**Poisson's ratio, estimated Vickers hardness and volume per atom of crystals that contain nitrogen**

The table lists 8 crystals that contain nitrogen. For each one it gives the Poisson's ratio, estimated Vickers hardness and volume per atom. All values were calculated with MACE-MPA-0 in MACE 0.3.16.

```
crystal,Poisson's ratio,estimated Vickers hardness (GPa),volume per atom (Å³)
BN (wurtzite),0.19,47.7,5.852
Ge2SiN4 (spinel),0.17,29.3,9.593
Al2GaN3 (P3m1),0.25,16.4,10.995
AlGa5N6 (Cm),0.23,15.4,11.522
Al3Ga2AsN4 (Imm2),0.30,9.9,13.094
SiGe3Sn2N8 (Pm),0.35,8.3,13.679
AlIn5N6 (P31m),0.29,8.9,15.054
GaInAsN (Pc),0.34,4.0,19.410
```

Of all crystals in the table, BN has the highest estimated Vickers hardness (47.7 GPa). GaInAsN has the lowest estimated Vickers hardness (4.0 GPa). As a rule, a larger volume per atom comes with a lower estimated Vickers hardness. There may be exceptions. Take AlIn5N6 and SiGe3Sn2N8. The volume per atom of AlIn5N6 is larger (15.054 Å³ vs. 13.679 Å³), but its estimated Vickers hardness is higher (8.9 GPa vs. 8.3 GPa). This goes against the trend.